The table gives electron affinity, surface energy and band gap for 7 films that contain cadmium, calculated with PBEsol+D3(BJ) in SIESTA 5.4.2.

| crystal | crystal structure | film | electron affinity (eV) | surface energy (J/m²) | band gap (eV) |
|---|---|---|---|---|---|
| Zn3Cd2S5(11-20) | R3m | 5.9 Å | 3.6 | 0.761 | 2.539 |
| CdZnS2(11-20) | P3m1 | 5.9 Å | 3.6 | 0.707 | 2.530 |
| Cd2TeSe(100) | Pmn2_1 | 4.4 Å | 3.3 | 0.463 | 2.449 |
| ZnCdSe2(11-20) | R3m | 4.1 Å | 3.4 | 0.581 | 2.360 |
| CdS(11-20) | wurtzite | 6.2 Å | 3.7 | 0.700 | 2.265 |
| Cd2HgS3(11-20) | P3m1 | 6.2 Å | 3.9 | 0.704 | 1.643 |
| ZnCdO2(100) | Pmn2_1 | 8.5 Å | 4.8 | 1.394 | 0.844 |

On the whole, the electron affinity is smaller where the band gap is larger. Zn3Cd2S5(11-20) and Cd2TeSe(100) are an exception. The band gap of Zn3Cd2S5(11-20), 2.539 eV, exceeds that of Cd2TeSe(100), 2.449 eV, yet the electron affinity of Zn3Cd2S5(11-20) is larger: 3.6 eV against 3.3 eV. Of the crystals listed, Zn3Cd2S5(11-20) has the largest band gap (2.539 eV). The smallest belongs to ZnCdO2(100) (0.844 eV).